Calculations with PBEsol in Quantum ESPRESSO 7.5 were carried out for 8 crystals of space group P-42m. The table lists the resulting volume per atom, density and band gap. The mean atomic mass column was taken from the formula, not from the calculations.

```
crystal      volume per atom (Å³)  mean atomic mass (u)  density (g/cm³)  band gap (eV)
ZrHf3Se8                    23.09                 104.9              7.5           0.36
Tl5CuSe8                    28.29                 122.7              7.2           0.00
TaCuAg2Se4                  25.97                  97.0              6.2           1.46
In4As2PN                    23.77                  81.8              5.7           0.00
Zn4TeSe2S                   22.84                  72.4              5.3           0.99
BaCa3Zr4O12                 13.41                  40.7              5.0           3.75
AlGa2InAs4                  23.96                  72.6              5.0           0.44
Al4As2PN                    18.38                  37.8              3.4           0.00
```

As a rule, where the volume per atom was larger, the mean atomic mass was higher too. AlGa2InAs4 and ZrHf3Se8 went against this trend. AlGa2InAs4 had the larger volume per atom of the two (23.96 Å³ against 23.09 Å³), yet its mean atomic mass was lower: 72.6 u against 104.9 u. The 4 crystals that contain selenium had a mean volume per atom of 25.05 Å³, the others one of 19.88 Å³.